Listed below are elastic constant C11, density and Young's modulus of 11 crystals that contain gallium. Every value was calculated with SevenNet-l3i5 using SevenNet.

| crystal | structure | C11 (GPa) | density (g/cm³) | Young's modulus (GPa) |
|---|---|---|---|---|
| AlGaHg2O4 | P-3m1 | 227.49 | 8.91 | 103 |
| AlGaIn2O6 | R3 | 311.70 | 6.25 | 203 |
| ScGa3 | Cu3Au type | 95.10 | 6.02 | 53 |
| ScGaIn2O6 | P-6m2 | 232.01 | 5.79 | 163 |
| AlGaTeO6 | P-42_1m | 248.93 | 5.71 | 270 |
| SrZn2Ga2 | P4/nmm | 69.37 | 5.68 | 42 |
| GaAlAs2 | P4/mmm | 110.98 | 5.39 | 74 |
| AlGa3In2Sb6 | P3m1 | 55.94 | 5.14 | 40 |
| AlGa2Sb3 | P3m1 | 55.81 | 4.94 | 43 |
| Ga2InAs2P | P3m1 | 100.12 | 4.90 | 76 |
| Al2GaInS6 | R3 | 143.66 | 3.74 | 80 |

- With 270 GPa, AlGaTeO6 has the highest Young's modulus in the table, while AlGa3In2Sb6 has the lowest, 40 GPa.
- On the whole, the crystals with a higher Young's modulus are also those with a higher elastic constant C11, with some exceptions.
- Compare AlGaTeO6 with AlGaIn2O6: AlGaTeO6 has the higher Young's modulus, 270 GPa against 203 GPa, and still its elastic constant C11 (248.93 GPa) is lower than that of AlGaIn2O6 (311.70 GPa).
- A mean Young's modulus of 185 GPa belongs to the 4 crystals that contain oxygen. For the remaining crystals it is 58 GPa.

Whether every crystal here can actually be made is not shown by these calculations. Some are known only on paper.